The table below lists the density, formation energy and mean nearest-neighbour distance of 12 crystals of three elements, all calculated with PBE in GPAW.

| crystal | density (g/cm³) | formation energy (eV/atom) | mean nearest-neighbour distance (Å) |
|---|---|---|---|
| Ba4Se3S (Pm-3m) | 4.7 | −2.063 | 3.3111 |
| Zn3SeO2 (Imm2) | 5.5 | −1.078 | 2.0810 |
| Cs5AgS3 (P-62m) | 3.7 | −0.826 | 3.0923 |
| ZrMo2N3 (P-3m1) | 8.4 | −0.627 | 2.1726 |
| Sn2PbS3 (P-3m1) | 5.8 | −0.454 | 2.9349 |
| Al2GaAs3 (P3m1) | 4.1 | −0.437 | 2.4852 |
| Al4NiCu3 (Im-3m) | 5.7 | −0.299 | 2.5658 |
| Ta3Cr3C4 (P3m1) | 11.0 | −0.237 | 2.0972 |
| LiCuPd (Imma) | 6.3 | −0.229 | 2.6344 |
| Fe5Co3Pt2 (P4/mmm) | 11.2 | −0.110 | 2.5275 |
| Ta2WGe6 (C222) | 11.3 | −0.106 | 2.6607 |
| HfCrGa4 (Pmmm) | 8.3 | −0.058 | 2.6534 |

HfCrGa4 has the highest formation energy in the table, −0.058 eV/atom, and Ba4Se3S the lowest formation energy, −2.063 eV/atom. A higher density tends to go with a higher formation energy in this table. The trend is not without exceptions. The density of ZrMo2N3 is higher than that of Al4NiCu3, 8.4 g/cm³ compared with 5.7 g/cm³, but the formation energy of ZrMo2N3 is lower: −0.627 eV/atom against −0.299 eV/atom. Those 3 crystals that contain sulfur come out at −1.114 eV/atom for the mean formation energy, and the remaining crystals at −0.353 eV/atom.